We start from 8 crystals of space group I-42d that contain sulfur. For each of them the table gives the formation energy, lattice parameter c and mean nearest-neighbour distance, calculated at the PET-OMAD-S level with UPET.

```
crystal,formation energy (eV/atom),c (Å),mean nearest-neighbour distance (Å)
CuBS2,-0.4284,9.021,2.0139
AlAuS2,-0.5860,10.554,2.3228
ScCuS2,-1.1846,11.156,2.3253
CuInS2,-0.5096,11.061,2.3332
TlCuS2,-0.2574,11.181,2.3487
Mg2SeS,-1.3129,11.563,2.4810
Y2CdS4,-1.6667,8.080,2.6039
La2CdS4,-1.5367,8.895,2.7061
```

In most cases, the crystal with the higher formation energy has the smaller mean nearest-neighbour distance. TlCuS2 and AlAuS2 go against this. The formation energy is higher for TlCuS2 (−0.2574 eV/atom) than for AlAuS2 (−0.5860 eV/atom), whereas the mean nearest-neighbour distance of TlCuS2, 2.3487 Å, is larger than that of AlAuS2, 2.3228 Å. The formation energy is highest for TlCuS2, at −0.2574 eV/atom, and lowest for Y2CdS4, at −1.6667 eV/atom. Split the table into the 4 crystals that contain copper and the rest. The mean formation energy is −0.5950 eV/atom in the first group and −1.2756 eV/atom in the second.